**Table of density, elastic constant C12 and elastic constant C44 for crystals of three elements**

This table records the density, elastic constant C12 and elastic constant C44 calculated for 10 crystals of three elements. UPET 0.3.1 was used with PET-OMAD-S throughout.

| crystal | structure | density (g/cm³) | C12 (GPa) | C44 (GPa) |
|---|---|---|---|---|
| InTlS2 | I4/mcm | 6.4 | 15.30 | 9.33 |
| Ge4SnPb | P3m1 | 6.2 | 33.40 | 19.80 |
| Ba2NCl | R-3m | 5.0 | 23.12 | 20.11 |
| Ga5In2As7 | R3m | 5.4 | 38.43 | 27.54 |
| SrGa2Au3 | P6/mmm | 11.3 | 55.85 | 27.69 |
| SrAuGe3 | I4mm | 7.9 | 60.94 | 28.89 |
| Zr2Nb4C3 | P-3m1 | 7.4 | 91.82 | 31.66 |
| LiAlSi | half-Heusler | 2.0 | 37.14 | 55.69 |
| CaRh2P2 | I4/mmm | 6.7 | 94.48 | 81.12 |
| MgTiO3 | R-3 | 3.9 | 140.59 | 81.70 |

The elastic constant C44 tended to follow the elastic constant C12. Crystals whose elastic constant C12 was higher generally showed a higher elastic constant C44. One counterexample was SrGa2Au3, whose elastic constant C12 of 55.85 GPa was higher than that of LiAlSi, at 37.14 GPa. Its elastic constant C44, 27.69 GPa, was nevertheless lower than the 55.69 GPa found for LiAlSi. Of the crystals in the table, MgTiO3 had the highest elastic constant C44, at 81.70 GPa, and InTlS2 the lowest, at 9.33 GPa.